**Comparing change in volume per atom and distance to the site's neighbours across point defects in crystals that contain tellurium**

This table covers 9 point defects in crystals that contain tellurium. For each one it gives the change in volume per atom and distance to the site's neighbours. We calculated these with PET-MAD-S 1.6, using UPET.

| crystal | crystal structure | defect | change in volume (%) | mean distance to neighbours (Å) |
|---|---|---|---|---|
| GaAuTe2 | P3m1 | 25% Zn | −1.8 | 2.7003 |
| GaIn3Te4 | P-1 | Zn-doped, cell of 32 atoms | −1.6 | 2.9498 |
| ThGeTe | I4/mmm | P-doped, cell of 30 atoms | −1.6 | 3.4348 |
| Au2PTe3I2 | Pm | 8.33% Se, −1% biaxial strain in the (001) plane | −0.7 | 2.5664 |
| Ga2HgTe4 | I-4 | Zn-doped, cell of 35 atoms | −0.4 | 2.6355 |
| Pb8Te4Se3S | C2/m | 25% Bi | 0.7 | 3.2005 |
| Bi2TeO2 | I4/mmm | Pb-doped, cell of 25 atoms | 1.0 | 2.5240 |
| Zn5Te3Se2 | R3m | In-doped, cell of 30 atoms | 1.9 | 2.7761 |
| Ga2In3Te3Se2 | C2/m | 25% Br | 3.3 | 3.1307 |

In the table, the distance to the site's neighbours ranges from 2.5240 Å for Pb-doped Bi2TeO2 to 3.4348 Å for P-doped ThGeTe. So P-doped ThGeTe has the largest distance to the site's neighbours and Pb-doped Bi2TeO2 the smallest distance to the site's neighbours. In this table, the distance to the site's neighbours and the change in volume per atom do not seem to be related.